Sheets that contain sulfur: calculated band gap and mean nearest-neighbour distance

The following table gives calculated values of band gap and mean nearest-neighbour distance for 17 sheets that contain sulfur. The calculations were carried out in GPAW at the r2SCAN level.

| crystal | band gap (eV) | mean nearest-neighbour distance (Å) |
|---|---|---|
| In4Te2SeS | 1.77 | 2.66 |
| Ta2WS6 | 0.00 | 2.43 |
| Pt3SnSe6S2 | 1.23 | 2.48 |
| Mo4Te2Se5S | 1.42 | 2.53 |
| TiNbMoS6 | 0.00 | 2.42 |
| Pt2SnTe2Se2S2 | 1.50 | 2.51 |
| Al2Ga2TeSeS2 | 1.76 | 2.41 |
| Ti2MoS6 | 0.00 | 2.41 |
| ReWTeS3 | 0.00 | 2.43 |
| TiSnSe3S | 0.00 | 2.54 |
| ZnSiS3 | 0.00 | 2.29 |
| Al3GaIn2Se4S2 | 2.28 | 2.42 |
| ScGe2SbS5 | 0.96 | 2.63 |
| HfTaTe2S2 | 0.00 | 2.60 |
| ZrPt3SeS7 | 1.22 | 2.41 |
| GeBiSbS4 | 0.19 | 2.67 |
| HfPt2SnS8 | 1.27 | 2.43 |

The calculated mean nearest-neighbour distance reaches its largest value for GeBiSbS4, namely 2.67 Å, and its smallest for ZnSiS3, namely 2.29 Å. Across this table, the band gap and the mean nearest-neighbour distance show no clear relation to each other.